### Data on crystals that contain titanium: maximum atomic spin moments

The table below gives the maximum atomic spin moments of 11 crystals that contain titanium, calculated with PBE in VASP. Before these calculations, the crystal structures were relaxed with PBEsol. Unlike the other values, the mean atomic mass is fixed by the formula and was not calculated.

| crystal | mean atomic mass (u) | max. spin moment of an atom (μB) |
|---|---|---|
| TiFeO3 (R3c) | 30 | 3.6 |
| TiFeO3 (Pnma) | 30 | 3.6 |
| Ti3Nb2Cr3N8 (Pm) | 37 | 2.2 |
| Ti3Cr2N5 (C2/m) | 32 | 2.1 |
| Sr3Ti2RuO9 (P-3m1) | 40 | 1.4 |
| CaTiCl5 (C2/c) | 38 | 0.9 |
| ZrTiNb2O8 (I4/mmm) | 38 | 0.6 |
| Ti3GaO6 (R3) | 31 | 0.4 |
| La2TiBiO6 (R3) | 63 | 0.3 |
| Ti3TaO8 (Immm) | 38 | 0.3 |
| TiNbCo4 (Pmma) | 63 | 0.2 |

The mean atomic masses and maximum atomic spin moments broadly run in opposite directions: crystals with a higher mean atomic mass mostly show a smaller maximum atomic spin moment. Compare Sr3Ti2RuO9 with Ti3GaO6: the mean atomic mass is 40 u for Sr3Ti2RuO9 and 31 u for Ti3GaO6, so higher for Sr3Ti2RuO9, whereas the maximum atomic spin moment of Sr3Ti2RuO9, 1.4 μB, is larger than that of Ti3GaO6, 0.4 μB.